### Vanadium-doped crystals: change in volume per atom, distance to the site's neighbours and maximum gap near the Fermi level

This table gives calculated values of the change in volume per atom, distance to the site's neighbours and maximum gap near the Fermi level for 11 vanadium-doped crystals. The calculations used PBE+D3(BJ) as implemented in the unnamed plane-wave code.

| crystal | crystal structure | defect | change in volume (%) | mean distance to neighbours (Å) | max. gap near the Fermi level (eV) |
|---|---|---|---|---|---|
| W2SeS3 | P3m1 | V-doped, +1% biaxial strain in the (0001) plane, cell of 24 atoms | −1.28 | 2.3674 | 0.635 |
| W2Mo2SeS7 | Cm | V-doped, cell of 24 atoms | −1.22 | 2.3547 | 0.582 |
| W3MoS8 | Imm2 | V-doped, cell of 24 atoms | −1.17 | 2.3469 | 0.720 |
| MoSeS | P-6m2 | V-doped, cell of 24 atoms | −1.05 | 2.3604 | 0.557 |
| WTeSe | P6_3mc | V-doped, −1.5% biaxial strain in the (0001) plane, cell of 24 atoms | −0.98 | 2.5709 | 0.538 |
| WMo3Se3S5 | Pm | V-doped, cell of 24 atoms | −0.98 | 2.3769 | 0.573 |
| W4Te3S5 | Cm | V-doped, cell of 24 atoms | −0.94 | 2.4216 | 0.510 |
| W2Se3S | P3m1 | V-doped, cell of 24 atoms | −0.83 | 2.4244 | 0.634 |
| CrO3 | Ama2 | V-doped, cell of 32 atoms | −0.62 | 1.7296 | 1.461 |
| HfTiCl8 | P2 | V-doped, cell of 40 atoms | −0.47 | 2.3410 | 1.222 |
| AsPO4 | Pnma | V-doped, cell of 48 atoms | 1.34 | 1.7196 | 3.159 |

As a rule, a larger distance to the site's neighbours goes with a smaller maximum gap near the Fermi level, though the pattern is not strict. One counterexample is V-doped W2Se3S, whose distance to the site's neighbours of 2.4244 Å is larger than that of V-doped MoSeS (2.3604 Å), although its maximum gap near the Fermi level, 0.634 eV, is larger than the 0.557 eV of V-doped MoSeS.